**A comparison of minimum direct gap and effective electron mass across crystals that contain germanium**

The minimum direct gap and effective electron mass shown below were computed for 8 crystals that contain germanium using vdW-DF-cx in SIESTA. Structural relaxation had been carried out beforehand with PBEsol, and these structures were used without change. The mean atomic mass simply reflects the formula of each crystal and is not a calculated result. Whether all of these crystals can be prepared is not something these calculations can show, and a number of them exist only on paper.

```
crystal            minimum direct gap (eV)  electron mass (mₑ)  mean atomic mass (u)
SiGeSn2O8 (I-4)                        1.5                0.20                 38.84
Li4GeO4 (Cmcm)                         4.3                0.56                 18.27
Cs2GePbI6 (Fm-3m)                      0.7                0.11                130.71
HfGeO4 (Cmmm)                          1.5                0.34                 52.52
Si2GeSnO8 (Pm)                         2.1                0.34                 31.29
SiGe5N8 (Pm)                           2.5                0.30                 35.95
GeO2 (P4_12_12)                        3.4                0.47                 34.88
Al4GeO8 (C2/m)                         3.8                0.41                 23.73
```

The effective electron mass ranges from 0.11 mₑ for Cs2GePbI6 to 0.56 mₑ for Li4GeO4. In most cases, a crystal with a larger effective electron mass than another also has a larger minimum direct gap. An example of an exception is provided by HfGeO4 and SiGe5N8. The effective electron mass is larger for HfGeO4 (0.34 mₑ) than for SiGe5N8 (0.30 mₑ), but the minimum direct gap is smaller for HfGeO4, at 1.5 eV against 2.5 eV.